Each of the 6 crystals of space group Pmmm that contain molybdenum below appears with its lattice parameter c, lattice parameter b and Drude plasma energy, computed with r2SCAN in the unnamed code. Not all of these crystals need to be makeable, and calculations of this kind do not settle the question. Some exist only on paper.

| crystal | c (Å) | b (Å) | Drude plasma energy (eV) |
|---|---|---|---|
| AlIrWMo | 4.4887 | 4.231 | 4.73 |
| IrRuWMo | 3.9135 | 3.904 | 7.77 |
| RhIrWMo | 3.8965 | 3.888 | 7.12 |
| PtIrWMo | 4.0197 | 3.868 | 6.21 |
| TiCu2Mo | 5.2035 | 3.861 | 5.67 |
| CoNiMo2 | 5.2398 | 3.717 | 5.79 |

Among these crystals, the highest Drude plasma energy belongs to IrRuWMo, at 7.77 eV, and the lowest to AlIrWMo, at 4.73 eV. Across the table, Drude plasma energy and lattice parameter c tend to move in opposite directions: where the Drude plasma energy is higher, the lattice parameter c is mostly smaller. This does not hold for CoNiMo2 and AlIrWMo. The Drude plasma energy of CoNiMo2 is higher (5.79 eV against 4.73 eV), while its lattice parameter c is larger (5.2398 Å against 4.4887 Å).